# Computed work function and density of states near the Fermi level for films with (10-10) faces

Here we collect the work function and density of states near the Fermi level of 9 films with (10-10) faces. Every value was calculated with LDA, using GPAW 26.7.0. The crystal structures had been relaxed beforehand with r2SCAN.

```
crystal         crystal structure    film  work function (eV)  DOS within 0.2 eV of the Fermi level (states/eV per atom)
Y(10-10)                      hcp  15.6 Å                3.41                                                        2.0
Hf(10-10)                     hcp  21.9 Å                4.12                                                        1.1
ZrHfC2(10-10)                R-3m   5.7 Å                4.20                                                        0.7
NiAs(10-10)             NiAs type  15.6 Å                5.11                                                        0.6
WB2(10-10)               P6_3/mmc   5.0 Å                4.87                                                        0.5
NbN(10-10)              NiAs type  12.8 Å                3.85                                                        0.5
AlInAs2(10-10)              P-3m1  13.3 Å                5.14                                                        0.4
AlP(10-10)              NiAs type  12.4 Å                5.74                                                        0.2
RhB(10-10)              NiAs type   5.8 Å                4.77                                                        0.2
```

As a rule of thumb, the work function tends to be smaller where the density of states near the Fermi level is higher. There are exceptions. Not every crystal fits, though. ZrHfC2(10-10) has a higher density of states near the Fermi level than NbN(10-10) (0.7 states/eV per atom against 0.5 states/eV per atom), yet a larger work function (4.20 eV against 3.85 eV). NiAs(10-10) is a further exception. Its density of states near the Fermi level is higher than that of RhB(10-10) (0.6 states/eV per atom against 0.2 states/eV per atom), yet its work function is larger than that of RhB(10-10) (5.11 eV against 4.77 eV).